### Selected crystals of three elements and their calculated density and volume per atom

The following table presents the density and volume per atom of 7 crystals of three elements, as calculated with PBEsol using VASP. The mean atomic mass follows from the formula of each compound and is included for reference, not as a calculated result.

| crystal | structure | density (g/cm³) | mean atomic mass (u) | volume per atom (Å³) |
|---|---|---|---|---|
| Sn2PbSb4 | P1 | 7.344 | 133 | 30.09 |
| SrHfBr6 | P4/mmm | 6.061 | 93 | 25.53 |
| InGeCl5 | P4/mmm | 4.104 | 52 | 21.08 |
| Ga2InN3 | P3m1 | 6.462 | 49 | 12.69 |
| SrNbO3 | cubic perovskite | 5.856 | 46 | 12.96 |
| CaCu2Cl4 | I4/mmm | 3.646 | 44 | 20.10 |
| ZrTiN2 | P4/mmm | 6.483 | 42 | 10.70 |

Of all the entries, Sn2PbSb4 shows the largest volume per atom (30.09 Å³), while ZrTiN2 shows the smallest volume per atom (10.70 Å³). The table shows a tendency for the mean atomic mass to increase along with the volume per atom, such that crystals with a larger volume per atom mostly have a higher mean atomic mass. One deviation concerns CaCu2Cl4 and Ga2InN3. The volume per atom is larger for CaCu2Cl4, at 20.10 Å³ against 12.69 Å³, but the mean atomic mass of CaCu2Cl4, 44 u, is lower than that of Ga2InN3, 49 u.